LAK calculations in VASP 6.6.1 give the volume per atom and minimum direct gap of the 9 crystals that contain titanium listed here. Mean atomic masses are taken from the formulas, not from the calculations.

\begin{tabular}{lrrrr}
\hline
crystal & structure & volume per atom (Å³) & mean atomic mass (u) & minimum direct gap (eV) \\
\hline
Zr2HfTiO8 & C2/m & 12.4 & 45 & 2.97 \\
LaTiNO2 & Pmma & 12.7 & 47 & 1.29 \\
BaTiO3 & P4mm & 13.5 & 47 & 2.77 \\
Ba2ZrTiO6 & Fm-3m & 14.1 & 51 & 2.86 \\
Ba2TiSnO6 & Fm-3m & 13.8 & 54 & 3.40 \\
TiFe2Sn & Heusler & 14.0 & 70 & 0.79 \\
TiPtSi & half-Heusler & 17.1 & 90 & 2.12 \\
Ti4CoIr3Sb4 & P-43m & 19.2 & 110 & 1.21 \\
TiPtSn & half-Heusler & 20.4 & 121 & 1.67 \\
\hline
\end{tabular}

TiPtSn has the largest volume per atom, 20.4 Å³, and Zr2HfTiO8 the smallest, 12.4 Å³. Volume per atom and mean atomic mass tend to rise together, with a larger volume per atom mostly paired with a higher mean atomic mass. Compare Ba2ZrTiO6 with Ba2TiSnO6: volume per atom 14.1 Å³ against 13.8 Å³, mean atomic mass 51 u against 54 u. The volume per atom of Ba2ZrTiO6 is larger, and still its mean atomic mass is lower. The mean volume per atom is 13.3 Å³ among the 5 crystals that contain oxygen and 17.7 Å³ among the rest.